This table collects calculated values of band gaps for 14 crystals that contain iodine. The calculations used r2SCAN+D3(BJ) as implemented in GPAW. The crystal structures had been relaxed beforehand with a different method, r2SCAN. The formula alone fixes the mean atomic mass listed in the table.

| crystal | mean atomic mass (u) | band gap (eV) |
|---|---|---|
| CsHgIBr2 (P4/mmm) | 124.04 | 0.00 |
| KCdI3 (cubic perovskite) | 106.44 | 0.17 |
| KSnI3 (cubic perovskite) | 107.70 | 0.37 |
| CsSnIBr2 (P4/mmm) | 107.67 | 0.45 |
| KGeI3 (cubic perovskite) | 98.49 | 0.48 |
| CsGeIBr2 (P4/mmm) | 98.45 | 0.55 |
| Cu2HgI4 (I-42m) | 119.33 | 0.93 |
| CsPbI3 (cubic perovskite) | 144.16 | 1.68 |
| LiBiI4 (Imma) | 120.59 | 2.02 |
| K2GeSnI6 (Pm) | 103.09 | 2.22 |
| Na2HgI4 (I-4) | 107.74 | 2.73 |
| KIO3 (R3m) | 42.80 | 2.86 |
| CsIO3 (R3m) | 61.56 | 3.42 |
| Cs2IBr (P4/mmm) | 118.16 | 4.46 |

Among these crystals, Cs2IBr reaches the largest band gap. The crystal with the smallest band gap is CsHgIBr2. Within this set, knowing the mean atomic mass of a crystal says little about its band gap. With a mean atomic mass of 107.67 u, CsSnIBr2 is close to Na2HgI4 at 107.74 u. Its band gap of 0.45 eV, however, lies well apart from the 2.73 eV of Na2HgI4.